Crystals that contain gallium: effective electron mass, band gap and effective hole mass

Here we consider 16 crystals that contain gallium and report their effective electron mass, band gap and effective hole mass, which were calculated at the r2SCAN level with VASP 6.6.1. Before these calculations, the crystal structures had been relaxed with PBE. Unlike the other columns, the mean atomic mass is fixed by the formula and needs no calculation.

```
crystal      structure  mean atomic mass (u)  electron mass (mₑ)  band gap (eV)  hole mass (mₑ)
AlGa5N6           P31m                 38.30               0.198           2.52            0.48
CrGaO3             R3c                 33.94               1.703           2.36            2.95
Ga2InBiO6           R3                 55.92               0.620           2.33            2.30
Al3GaInN5          R3m                 33.55               0.248           1.60            0.72
InGaZnO4           R3m                 44.85               0.209           1.56            1.16
LuGaAg2O4          P-1                 65.55               0.407           1.51            1.36
Al2Ga2As3P          Cm                 56.14               0.102           1.30            0.20
Al4Ga3As7          R3m                 60.11               0.085           1.22            0.20
Y2GaInN4            Cm                 52.30               0.164           1.21            0.60
GaInP2            P3m1                 61.62               0.114           0.96            0.23
Ga3AlAs4          Amm2                 66.98               0.052           0.84            0.12
Al3GaIn2Sb6         C2                 92.57               0.052           0.76            0.11
AlGaSbAs            Cm                 73.35               0.151           0.70            0.14
Sc8AlGaN10        R-3m                 29.82               0.322           0.64            0.55
AlGa5Sb3P3          Cm                 69.48               0.095           0.43            0.12
AlGaSbAs            Pm                 73.35               0.049           0.42            0.12
```

Of all entries, CrGaO3 shows the largest effective electron mass and AlGaSbAs (Pm) the smallest. In most cases, a crystal with a larger effective electron mass than another also has a larger effective hole mass.

An example of an exception is provided by Sc8AlGaN10 and InGaZnO4. The effective electron mass is larger for Sc8AlGaN10 (0.322 mₑ) than for InGaZnO4 (0.209 mₑ), but the effective hole mass is smaller for Sc8AlGaN10, at 0.55 mₑ against 1.16 mₑ. For the 4 entries that contain oxygen, the mean effective electron mass comes to 0.735 mₑ. The other entries average 0.136 mₑ.